### Table of change in volume per atom and distance to the site's neighbours for point defects in crystals that contain silicon

Here 10 point defects in crystals that contain silicon are compared by their change in volume per atom and distance to the site's neighbours, each value calculated with LDA as implemented in VASP.

```
crystal   crystal structure                                                               defect  change in volume (%)  mean distance to neighbours (Å)
SiO2               P4_12_12                                                              12.5% B                 -6.07                           1.4455
Si2GeSn               P-4m2  As-doped, +2.4% biaxial strain in the (001) plane, cell of 32 atoms                 -0.37                           2.4770
Si3Ge4Sn                R3m                                                             6.25% As                  0.29                           2.5246
SiC             zinc blende                                           Al-doped, cell of 54 atoms                  0.60                           1.9665
SiGe                  P-3m1                                           Al-doped, cell of 32 atoms                  0.74                           2.4186
CuSiO3                 Pmma                                                               25% Sn                  1.07                           1.9387
LaTi3Si4                 Pm                                                             6.25% Sb                  1.68                           2.8026
TiSi                   Pnma                                                             6.25% Bi                  2.99                           2.7090
LaSi                   Pnma                                                             12.5% In                  3.08                           2.6603
SrSi2                P4_132                                           Pb-doped, cell of 24 atoms                  3.68                           2.6809
```

Reading down the column, LaTi3Si4 with 6.25% Sb has the largest distance to the site's neighbours, 2.8026 Å, and SiO2 with 12.5% B the smallest, 1.4455 Å. As a rule, though not without exceptions, a larger change in volume per atom goes together with a larger distance to the site's neighbours in this table. CuSiO3 with 25% Sn runs against this trend. Its change in volume per atom is larger than that of As-doped Si2GeSn (1.07 % against -0.37 %), yet its distance to the site's neighbours is smaller (1.9387 Å against 2.4770 Å).